Here are the calculated band gap, density and mean nearest-neighbour distance of 15 crystals that contain oxygen. Method: RPBE, run in SIESTA 5.4.2.

```
crystal,structure,band gap (eV),density (g/cm³),mean nearest-neighbour distance (Å)
ZrTiSi2O8,P3,4.0,2.21,1.73
GeO2,P6_222,2.5,3.33,1.79
CuSeO4,Cmcm,0.0,4.33,1.80
GeO2,P3_221,2.8,3.90,1.80
VZn4AlO8,P2/m,0.8,5.14,1.92
VCrO4,Cmmm,0.0,4.63,1.93
Ti3VO8,P-4m2,0.0,3.79,1.95
AlGaCO,P3m1,0.0,4.08,1.95
RhIrO4,Cmmm,0.0,9.06,1.98
PbAs2O6,P-31m,1.9,6.03,1.99
NaNbO3,R3c,2.8,4.26,2.02
ZrHfO4,Pc,3.8,7.58,2.10
SrMgHfTiO6,Pmmm,2.1,5.50,2.15
Hf3TiO8,Cmmm,1.6,9.07,2.17
ZrSnO3,cubic perovskite,1.8,5.78,2.27
```

- The largest mean nearest-neighbour distance is found for ZrSnO3 (2.27 Å), the smallest mean nearest-neighbour distance for ZrTiSi2O8 (1.73 Å).
- The density and the mean nearest-neighbour distance mostly go together: a higher density usually means a larger mean nearest-neighbour distance.
- CuSeO4 is an exception. Its density is higher than that of Ti3VO8 (4.33 g/cm³ against 3.79 g/cm³), but its mean nearest-neighbour distance is smaller (1.80 Å against 1.95 Å).

RPBE usually gives band gaps smaller than those measured.